Films that contain yttrium: mean nearest-neighbour distance and surface energy

The table covers 10 films that contain yttrium. Each row gives the mean nearest-neighbour distance and surface energy as calculated with SevenNet-l3i5 in SevenNet.

```
crystal          crystal structure    film  mean nearest-neighbour distance (Å)  surface energy (J/m²)
YAsO4(110)                I4_1/amd   7.5 Å                                1.819                    0.8
LaYSc2O6(010)                   Cm   5.2 Å                                2.045                    1.1
YCN(010)                      C2/m   5.6 Å                                1.679                    1.0
Y2O3(0001)                    R-3c  12.7 Å                                2.201                    1.3
YGaIn2N4(010)                   Cm   8.9 Å                                2.048                    1.0
YZnAsO(100)                 P4/nmm   4.0 Å                                2.297                    0.7
YTaO4(010)                    P2/c  10.8 Å                                1.974                    0.6
LaYAl6(11-20)                P-6m2   9.6 Å                                2.848                    0.8
KYF4(11-20)                   R-3m   6.0 Å                                2.257                    0.4
Y2ScInN4(11-20)               R-3m   8.4 Å                                2.227                    1.9
```

The extremes of the surface energy are Y2ScInN4(11-20) at 1.9 J/m² and KYF4(11-20) at 0.4 J/m². For this set, knowing the surface energy tells you little about the mean nearest-neighbour distance. Of these crystals, 3 contain nitrogen. Their mean surface energy is 1.3 J/m², while the others have a mean of 0.8 J/m².